# Surface energy and mean nearest-neighbour distance of films with (10-10) faces

Calculations with PET-OMat-S in UPET were carried out for 15 films with (10-10) faces, and the resulting surface energy and mean nearest-neighbour distance are tabulated below.

```
crystal            crystal structure    film  surface energy (J/m²)  mean nearest-neighbour distance (Å)
ZrHf2Ta3N6(10-10)              P-62m   9.2 Å                   2.12                               2.1380
NiCu(10-10)                     R-3m   5.7 Å                   2.07                               2.4424
LiNbS2(10-10)               P6_3/mmc   5.8 Å                   1.23                               2.4352
Co2Rh(10-10)               CdI2 type   9.0 Å                   2.27                               2.4333
Cu2Ag(10-10)                   P-3m1   9.3 Å                   1.05                               2.5451
Al2InN3(10-10)                 P-3m1   7.9 Å                   2.63                               1.9394
Al2Cu(10-10)               CdI2 type  12.3 Å                   1.01                               2.5137
LaZnNi(10-10)                  P-62m  18.9 Å                   1.02                               2.7228
GaN(10-10)                  wurtzite   5.6 Å                   1.43                               1.8578
CdSn2Te3(10-10)                P-3m1  11.6 Å                   0.22                               2.9842
Ni(10-10)                        hcp  17.2 Å                   2.06                               2.4501
CrSb(10-10)                NiAs type   3.5 Å                   0.86                               2.6867
ZrRuAs(10-10)                  P-62m  22.7 Å                   1.84                               2.6056
HfTiN2(10-10)                  P-3m1   7.9 Å                   1.54                               2.1318
LuAl3(10-10)                P6_3/mmc  10.5 Å                   1.08                               2.8287
```

The surface energy mostly decreases as the mean nearest-neighbour distance increases. NiCu(10-10) does not follow this tendency. Compared with GaN(10-10), it has the larger mean nearest-neighbour distance (2.4424 Å against 1.8578 Å), but the higher surface energy (2.07 J/m² against 1.43 J/m²).

A mean nearest-neighbour distance of 2.9842 Å is calculated for CdSn2Te3(10-10), the largest value in the table. The smallest, 1.8578 Å, belongs to GaN(10-10). For LiNbS2(10-10) and Co2Rh(10-10), the mean nearest-neighbour distance is almost the same (2.4352 Å, 2.4333 Å), whereas the surface energy is clearly different (1.23 J/m², 2.27 J/m²).